**Crystals that contain oxygen compared by density and volume per atom**

Calculations with SevenNet-0, run in SevenNet, provide the density and volume per atom of the 7 crystals that contain oxygen in the table below. We take the mean atomic mass from the chemical formula. No calculation is needed for it.

<table>
<tr><th>crystal</th><th>density (g/cm³)</th><th>mean atomic mass (u)</th><th>volume per atom (Å³)</th></tr>
<tr><td>Ca2TiSbO6 (P4/mmm)</td><td>4.4</td><td>34.58</td><td>13.01</td></tr>
<tr><td>CaLaTi2O6 (Fm-3m)</td><td>5.1</td><td>37.07</td><td>12.10</td></tr>
<tr><td>ZnCu2SnO4 (P-3m1)</td><td>5.7</td><td>46.90</td><td>13.67</td></tr>
<tr><td>ZrHfTi2O8 (Pmmm)</td><td>5.7</td><td>41.12</td><td>11.90</td></tr>
<tr><td>Sr2NiTeO6 (P4/mbm)</td><td>5.8</td><td>45.75</td><td>13.10</td></tr>
<tr><td>DyAgO2 (I4_1/amd)</td><td>8.6</td><td>75.59</td><td>14.66</td></tr>
<tr><td>Bi2TeO2 (I4/mmm)</td><td>9.2</td><td>115.51</td><td>20.76</td></tr>
</table>

The smallest volume per atom belongs to ZrHfTi2O8 (11.90 Å³), the largest volume per atom to Bi2TeO2 (20.76 Å³). When we move to crystals whose mean atomic mass is higher, the volume per atom mostly becomes larger too. ZrHfTi2O8 runs against this tendency: its mean atomic mass is higher than that of Ca2TiSbO6 (41.12 u against 34.58 u), yet its volume per atom is smaller (11.90 Å³ against 13.01 Å³). Splitting the table, we find a mean volume per atom of 12.34 Å³ for the 3 crystals that contain titanium and of 15.55 Å³ for all others.